Below are 10 crystals that contain silicon. Their minimum direct gaps were calculated with rev-vdW-DF2. The program was CP2K. The structures used here come from an earlier relaxation with PBE. The mean atomic mass comes from the formula alone. No calculation was needed for it.

| crystal | mean atomic mass (u) | minimum direct gap (eV) |
|---|---|---|
| Si2Ge3Sn (Pmn2_1) | 65.46 | 0.2 |
| SiGe (wurtzite) | 50.36 | 0.5 |
| Si3Ge2 (R3m) | 45.90 | 0.8 |
| SiGe (P3m1) | 50.36 | 0.9 |
| TiPtSi (half-Heusler) | 90.34 | 1.8 |
| SiGe3O8 (C2/m) | 31.16 | 1.9 |
| SiSbAsO7 (P6_3) | 33.68 | 2.1 |
| Si3N4 (P6_3/m) | 20.04 | 4.5 |
| Lu2Si2O7 (C2/m) | 47.10 | 4.6 |
| ZrSiO4 (I4_1/amd) | 30.55 | 4.6 |

The mean minimum direct gap is 0.9 eV for the 5 crystals that contain germanium. It is 3.5 eV for the others. Compare the minimum direct gap with the mean atomic mass. Where the minimum direct gap is larger, the mean atomic mass tends to be lower. Compare Lu2Si2O7 with SiGe3O8. Lu2Si2O7 has a minimum direct gap of 4.6 eV, SiGe3O8 one of 1.9 eV. Still, Lu2Si2O7 has a higher mean atomic mass, with 47.10 u against 31.16 u. TiPtSi and SiGe (wurtzite) also depart from the tendency: TiPtSi has the larger minimum direct gap (1.8 eV against 0.5 eV), yet its mean atomic mass is higher (90.34 u against 50.36 u).